Crystals of space group I-42m: transverse speed of sound, lattice parameter c and elastic constant C11

The table lists transverse speed of sound, lattice parameter c and elastic constant C11 for 6 crystals of space group I-42m, calculated with PET-MAD-S 1.6+D3(BJ) in UPET 0.3.1. The mean atomic mass is fixed by the chemical formula rather than computed.

```
crystal     transverse speed of sound (km/s)   c (Å)  mean atomic mass (u)  C11 (GPa)
AlAgHg2Te4                              1.38  12.506                130.80         55
Li2AgPSe4                               1.76  10.603                 58.58         56
Li2GaInS4                               2.60  11.330                 40.83         70
GaCd2AgS4                               1.89  10.892                 66.33         81
GaCd2CuS4                               2.15  11.229                 60.79         84
Cu2HgSiS4                               2.28  10.200                 60.50        105
```

The highest elastic constant C11 in the table belongs to Cu2HgSiS4, at 105 GPa. At the other end is AlAgHg2Te4, with 55 GPa. Crystals with a higher transverse speed of sound mostly have a higher elastic constant C11 as well. Li2GaInS4 and GaCd2CuS4 go against this. The transverse speed of sound is 2.60 km/s for Li2GaInS4 and 2.15 km/s for GaCd2CuS4, while the elastic constant C11 is 70 GPa for Li2GaInS4 and 84 GPa for GaCd2CuS4, so Li2GaInS4 has the lower elastic constant C11 despite its higher transverse speed of sound. Averaged over the 3 crystals that contain silver, the elastic constant C11 is 64 GPa, against 86 GPa for the rest.